**Table of densities of states near the Fermi level for crystals that contain silicon**

Below are calculated densities of states near the Fermi level for 11 crystals that contain silicon. Method: r2SCAN, program: VASP 6.6.1. These runs start from structures that PBEsol had already relaxed. The mean atomic mass column isn't a calculated result. It follows directly from the formula.

```
crystal    structure  DOS within 0.2 eV of the Fermi level (states/eV per atom)  mean atomic mass (u)
TiSi            Pnma                                                       0.27                  38.0
ZrTi3Si4        Pmmm                                                       0.52                  43.4
Ti2SiGe         Pmma                                                       0.37                  49.1
CoNiMoSi3        R3m                                                       0.63                  49.6
TiPdSi2       Pmc2_1                                                       0.38                  52.6
CoAgSi2       Pmc2_1                                                       0.35                  55.7
Nb3V3Si2         R32                                                       1.34                  61.0
TiIrSi2       Pmc2_1                                                       0.56                  74.1
HfTaSi2         Pmmm                                                       0.46                 103.9
Hf3Nb3Si2        R32                                                       1.11                 108.8
Pt2SiGe         Pmma                                                       0.15                 122.7
```

The highest density of states near the Fermi level belongs to Nb3V3Si2 (1.34 states/eV per atom), the lowest to Pt2SiGe (0.15 states/eV per atom). Density of states near the Fermi level and mean atomic mass show no clear connection in this set of crystals.